We calculated the outward shift of the neighbours, maximum shift of a host atom and defect formation energy of 7 point defects in crystals that contain sodium with SevenNet-l3i5, using SevenNet 0.13.0, and collect the values below.

```json
[
  {"crystal": "Na3HfF8", "crystal structure": "Cmcm", "defect": "F vacancy (next to 2 F and 4 Na), cell of 23 atoms", "mean outward shift of neighbours (Å)": 0.09, "max. shift of a host atom (Å)": 0.706, "defect formation energy (eV)": 0.1},
  {"crystal": "NaZnAs", "crystal structure": "P4/nmm", "defect": "As-on-Na antisite, cell of 24 atoms", "mean outward shift of neighbours (Å)": 0.01, "max. shift of a host atom (Å)": 0.290, "defect formation energy (eV)": 2.0},
  {"crystal": "NaMgF3", "crystal structure": "Pnma", "defect": "F vacancy (4-fold site), cell of 39 atoms", "mean outward shift of neighbours (Å)": 0.18, "max. shift of a host atom (Å)": 0.210, "defect formation energy (eV)": 5.6},
  {"crystal": "Na2SeO", "crystal structure": "P4/mmm", "defect": "Se vacancy, cell of 31 atoms", "mean outward shift of neighbours (Å)": 0.16, "max. shift of a host atom (Å)": 0.204, "defect formation energy (eV)": 0.1},
  {"crystal": "NaFe4Sb12", "crystal structure": "Im-3", "defect": "Fe vacancy, cell of 33 atoms", "mean outward shift of neighbours (Å)": 0.06, "max. shift of a host atom (Å)": 0.180, "defect formation energy (eV)": 0.8},
  {"crystal": "Na5LiF6", "crystal structure": "P-3m1", "defect": "F vacancy (site 2 of 3), cell of 35 atoms", "mean outward shift of neighbours (Å)": 0.15, "max. shift of a host atom (Å)": 0.174, "defect formation energy (eV)": 5.3},
  {"crystal": "NaBr", "crystal structure": "rock salt", "defect": "Br vacancy, cell of 31 atoms", "mean outward shift of neighbours (Å)": 0.15, "max. shift of a host atom (Å)": 0.147, "defect formation energy (eV)": -1.1}
]
```

Across the table, the outward shift of the neighbours and the maximum shift of a host atom vary without a clear connection. The F vacancy in NaMgF3 reaches the largest outward shift of the neighbours in the table (0.18 Å), while the As-on-Na antisite in NaZnAs has the smallest (0.01 Å).

The defects are neutral, and their energies are for atoms exchanged with the pure elements.